I calculated the electron affinity and mean nearest-neighbour distance for 10 films with (10-10) faces with LDA, using GPAW, and put the results in the table below.

| crystal | crystal structure | film | electron affinity (eV) | mean nearest-neighbour distance (Å) |
|---|---|---|---|---|
| Cd3Te2S(10-10) | – | 12 Å, S at the surface | 4.818 | 2.6134 |
| CdSe(10-10) | wurtzite | 11.1 Å | 4.749 | 2.5524 |
| Cd3TeSe2(10-10) | – | 11 Å, Te at the surface | 4.532 | 2.6015 |
| CdTe(10-10) | – | 12 Å, Te at the surface | 4.314 | 2.7370 |
| InP(10-10) | wurtzite | 7.1 Å | 4.174 | 2.4677 |
| AlAs(10-10) | wurtzite | 13.8 Å | 4.118 | 2.4119 |
| Al4As3N(10-10) | – | 14 Å, N at the surface | 3.977 | 2.2361 |
| ZnS(10-10) | wurtzite | 16.2 Å | 3.864 | 2.2564 |
| AlN(10-10) | wurtzite | 10.7 Å | 3.173 | 1.8300 |
| MgS(10-10) | wurtzite | 3.5 Å | 3.070 | 2.3360 |

Broadly, the crystals with a larger electron affinity are the ones with a larger mean nearest-neighbour distance, though there are exceptions. One exception is CdSe(10-10) compared with CdTe(10-10): the electron affinity of CdSe(10-10) is larger (4.749 eV against 4.314 eV), but its mean nearest-neighbour distance is smaller, at 2.5524 Å against 2.7370 Å. Al4As3N(10-10) also goes against the trend when compared with MgS(10-10). Its electron affinity is larger at 3.977 eV against 3.070 eV, while its mean nearest-neighbour distance is smaller at 2.2361 Å against 2.3360 Å. Taking the 4 crystals that contain cadmium as one group, their mean electron affinity is 4.603 eV, while the other crystals average 3.729 eV.